**Density and lattice parameter a of crystals of space group Imma that contain sulfur**

The density and lattice parameter a tabulated here were calculated for 9 crystals of space group Imma that contain sulfur. The calculations used PBEsol and were run in GPAW.

```
crystal	density (g/cm³)	a (Å)
HfSnS4	5.16	7.21
PdWS4	6.01	6.52
CrCuSnS4	4.70	7.00
WS3	6.18	6.71
LiVGaS4	3.38	6.71
PtMoS4	5.95	6.45
MoGeS4	4.24	6.46
MoSnS4	4.36	6.53
BaPdS2	5.87	6.92
```

The lattice parameter a and the density do not appear to be related in any consistent way here.